Values of band gap and maximum atomic spin moment in crystals of three elements

For 7 crystals of three elements, the band gap and maximum atomic spin moment were calculated with PBEsol0 in VASP 6.6.1 and are given below. The crystal structures had been relaxed beforehand with PBE.

\begin{tabular}{lrrr}
\hline
crystal & structure & band gap (eV) & max. spin moment of an atom (μB) \\
\hline
CsMnF3 & cubic perovskite & 5.29 & 4.7 \\
RbNiCl3 & P6\_3/mmc & 4.68 & 1.6 \\
KMnF3 & cubic perovskite & 4.49 & 4.7 \\
TiVO4 & P2\_1/m & 3.22 & 1.0 \\
RbNiI3 & P6\_3/mmc & 2.95 & 1.5 \\
RbMnF3 & cubic perovskite & 4.80 & 4.7 \\
NaMnF3 & cubic perovskite & 3.37 & 4.6 \\
\hline
\end{tabular}

A larger band gap mostly goes with a larger maximum atomic spin moment. RbNiCl3 and KMnF3 do not follow this: RbNiCl3 has the larger band gap (4.68 eV against 4.49 eV), but its maximum atomic spin moment is smaller (1.6 μB against 4.7 μB). Of the entries, 4 contain fluorine. Their mean maximum atomic spin moment is 4.7 μB, compared with 1.4 μB for the remainder.